Crystals of space group Cm that contain silicon: formation energy, density and mean nearest-neighbour distance

The table lists formation energy, density and mean nearest-neighbour distance for 18 crystals of space group Cm that contain silicon, calculated with MACE-MPA-0 in MACE 0.3.16. Mean atomic mass is fixed by the formula and is not a calculated quantity.

| crystal | formation energy (eV/atom) | mean atomic mass (u) | density (g/cm³) | mean nearest-neighbour distance (Å) |
|---|---|---|---|---|
| Na4SiGeO6 | −2.21 | 24 | 2.870 | 1.8951 |
| Li4SiGeS6 | −0.98 | 27 | 2.176 | 2.2454 |
| Y2TiSiO7 | −3.43 | 33 | 3.854 | 1.8187 |
| Ti4Al3Si5 | −0.49 | 34 | 3.862 | 2.5622 |
| NbSiC2 | 0.05 | 36 | 4.956 | 1.9338 |
| Si5Ge3C2 | 0.22 | 38 | 3.908 | 2.1058 |
| Si11Sn3C2 | 0.29 | 43 | 3.623 | 2.1961 |
| HfSi2GeSn2N8 | −0.41 | 47 | 6.954 | 1.9149 |
| Co3RuSi2Ge2 | −0.33 | 60 | 7.521 | 2.3729 |
| SiGe2PbS5 | −0.26 | 60 | 4.365 | 2.3859 |
| Si8GeSnPb2 | 0.22 | 69 | 4.659 | 2.4429 |
| Co7PtSiGe7 | −0.30 | 72 | 8.776 | 2.3417 |
| NbW2Si5Ge | −0.33 | 75 | 8.821 | 2.6295 |
| Si3Ge9Sn4 | 0.07 | 76 | 4.935 | 2.4836 |
| Cs4Si2As3P | −0.48 | 84 | 4.003 | 2.8253 |
| SiGe2PbSe5 | −0.22 | 86 | 5.541 | 2.5541 |
| TaW3Si5 | −0.24 | 97 | 11.119 | 2.5561 |
| SiGe2PbTe5 | −0.04 | 113 | 6.010 | 2.7626 |

- Of the crystals listed, TaW3Si5 has the highest density and Li4SiGeS6 the lowest.
- In most cases, the higher the mean atomic mass, the higher the density.
- Against the tendency: mean atomic mass 84 u for Cs4Si2As3P and 47 u for HfSi2GeSn2N8, density 4.003 g/cm³ and 6.954 g/cm³. The density of Cs4Si2As3P is thus lower despite its higher mean atomic mass.
- The density of Cs4Si2As3P is below that of HfSi2GeSn2N8 while its mean atomic mass is higher. Density is mean atomic mass divided by volume per atom, and the atoms of Cs4Si2As3P take up more room (34.993 Å³ against 11.202 Å³).
- Although NbW2Si5Ge and Si3Ge9Sn4 are nearly equal in mean atomic mass, at 75 u and 76 u, their density differs clearly, at 8.821 g/cm³ and 4.935 g/cm³.
- With only one element changing down its group, the density grows at each step (SiGe2PbS5 4.365 g/cm³, SiGe2PbSe5 5.541 g/cm³, SiGe2PbTe5 6.010 g/cm³).